## Fermi velocity and density of states near the Fermi level for crystals that contain sulfur

For each of 9 crystals that contain sulfur, the Fermi velocity and density of states near the Fermi level were calculated using LDA as implemented in SIESTA, and the results are collected in the following table. All calculations used structures that had been relaxed beforehand with PBE+D3(BJ).

| crystal | structure | mean Fermi velocity (×10⁵ m/s) | DOS within 0.2 eV of the Fermi level (states/eV per atom) |
|---|---|---|---|
| NbSeS | R3m | 2.3 | 0.90 |
| TiTeS | P3m1 | 3.2 | 0.44 |
| GaAuSeS | Pmm2 | 3.4 | 0.16 |
| ZnSiCS | R3m | 3.5 | 0.23 |
| InAuS2 | P3m1 | 3.7 | 0.18 |
| Cu2TeS | P4mm | 4.7 | 0.58 |
| Ni2TeS | R3m | 5.0 | 0.60 |
| AuBiS2 | P3m1 | 5.0 | 0.25 |
| TaS2 | R-3m | 5.3 | 0.49 |

Across the table, the Fermi velocity is highest for TaS2 (5.3 ×10⁵ m/s) and lowest for NbSeS (2.3 ×10⁵ m/s). The data do not reveal any clear connection between the density of states near the Fermi level and the Fermi velocity.